The density, minimum optical phonon frequency and band gap of selected crystals that contain beryllium, as calculated

What follows is a table of density, minimum optical phonon frequency and band gap for 7 crystals that contain beryllium, computed with VASP 6.6.1 at the r2SCAN+D3(BJ) level. The mean atomic mass in the table is not a result of the calculations but follows directly from the chemical formula.

```
crystal  structure  density (g/cm³)  min. optical phonon at Γ (cm⁻¹)  mean atomic mass (u)  band gap (eV)
BeS          P-3m1              2.2                              171                    21            4.0
BeCl2         Ibam              2.0                               79                    27            7.1
Be2AsI        P3m1              4.2                               57                    55            1.6
BeBr2         Ibam              3.5                               52                    56            5.9
BeTe         P-3m1              4.8                               44                    68            2.2
BeTe          R-3m              4.8                               44                    68            2.2
BeI2          Ibam              4.2                               42                    88            4.3
```

Of all entries, BeS has the highest minimum optical phonon frequency, at 171 cm⁻¹, while BeI2 has the lowest minimum optical phonon frequency, at 42 cm⁻¹. The minimum optical phonon frequency decreases throughout the series BeCl2 79 cm⁻¹, BeBr2 52 cm⁻¹, BeI2 42 cm⁻¹, in which only one element changes, going down its group.